## Longitudinal speed of sound, density and Poisson's ratio of crystals of space group R-3m

This table holds calculated longitudinal speed of sound, density and Poisson's ratio for 16 crystals of space group R-3m. The method was EAM, and the program was LAMMPS 22 Jul 2025.

```
crystal   longitudinal speed of sound (km/s)  density (g/cm³)  Poisson's ratio
Ag2Au5                                  3.34           16.879           0.4018
Al2Cu5Pt                                3.81            9.123           0.3788
Cu6Au                                   3.84           10.689           0.4043
Pt                                      3.87           21.497           0.4432
Ni3Au                                   3.91           12.151           0.3601
NiAgPt2                                 4.00           16.370           0.3696
FeCoPt2                                 4.24           16.404           0.3774
AgMo                                    4.33            9.723           0.3651
Cu3Pb                                   4.42           10.900           0.4256
CoPt                                    4.45           16.337           0.3690
CoNi2Pt                                 4.49           12.978           0.3530
Co2Ag3                                  4.59            9.888           0.3452
Al2Ni5Pt                                4.60            9.093           0.3769
Fe4Pd3                                  4.73            9.752           0.3522
Al2Co2Cu                                4.85            5.896           0.3181
Ti3Mo2                                  5.95            6.629           0.2982
```

Of all entries, Pt has the highest Poisson's ratio (0.4432) and Ti3Mo2 the lowest (0.2982). Longitudinal speed of sound and Poisson's ratio tend to move in opposite directions in this table. An exception is Cu3Pb. Its longitudinal speed of sound, 4.42 km/s, is higher than that of Ni3Au, 3.91 km/s, but its Poisson's ratio, 0.4256, is higher than the 0.3601 of Ni3Au. The tendency likewise fails for Pt against Ag2Au5: a higher longitudinal speed of sound (3.87 km/s against 3.34 km/s) goes with a higher Poisson's ratio (0.4432 against 0.4018).